## Minimum direct gap, ionisation energy and electron affinity across films with (001) faces, computed values

For 7 films with (001) faces we computed the minimum direct gap, ionisation energy and electron affinity with PBE+D3(BJ) in SIESTA 5.4.2, and the results are collected in the table. Before these calculations, the structures had already been relaxed with PBEsol.

```
crystal       crystal structure    film  minimum direct gap (eV)  ionisation energy (eV)  electron affinity (eV)
BaSeS3(001)              P2_1/m  13.6 Å                    1.022                     4.6                     3.6
SiO2(001)              P4_12_12  21.1 Å                    4.063                     8.1                     4.1
Si3GeO8(001)               Immm   9.1 Å                    2.198                     7.5                     5.3
MgSn2O5(001)               Cmcm  10.2 Å                    1.041                     6.4                     5.4
GeO2(001)              P4_12_12   7.2 Å                    2.311                     7.9                     5.6
ZnSb2O6(001)           P4_2/mnm   4.7 Å                    1.310                     6.8                     5.9
ZnSnO3(001)                C2/m  17.7 Å                    1.399                     7.5                     6.1
```

In the ionisation energy column the two ends are SiO2(001) and BaSeS3(001): SiO2(001) has the highest ionisation energy with 8.1 eV, and BaSeS3(001) the lowest ionisation energy with 4.6 eV. There is a tendency in the table: a higher ionisation energy mostly comes with a larger minimum direct gap.